**Elastic constant C12 and density in crystals that contain bromine**

For 9 crystals that contain bromine I computed the elastic constant C12 and density using MACE-MPA-0 as implemented in MACE 0.3.16. The values are collected below.

| crystal | C12 (GPa) | density (g/cm³) |
|---|---|---|
| LiBr (rock salt) | 18.1 | 3.416 |
| SrPBr (I4mm) | 22.2 | 3.500 |
| Sc2PBr3 (P4/mmm) | 25.1 | 3.899 |
| LiAgBrCl (P4/mmm) | 23.2 | 4.303 |
| CsPbBr3 (cubic perovskite) | 9.0 | 4.429 |
| ScNbBr2N2 (P-6m2) | 47.4 | 4.799 |
| KBa2BrO6 (Fm-3m) | 32.2 | 5.261 |
| Zn2AsBr (R-3m) | 44.1 | 5.619 |
| Hg2AsBr (R-3m) | 42.4 | 8.596 |

As a rule, a higher elastic constant C12 goes with a higher density in this table. SrPBr does not fit this: its elastic constant C12 is higher than that of CsPbBr3 (22.2 GPa against 9.0 GPa), yet its density is lower (3.500 g/cm³ against 4.429 g/cm³). The density ranges from 3.416 g/cm³ for LiBr to 8.596 g/cm³ for Hg2AsBr.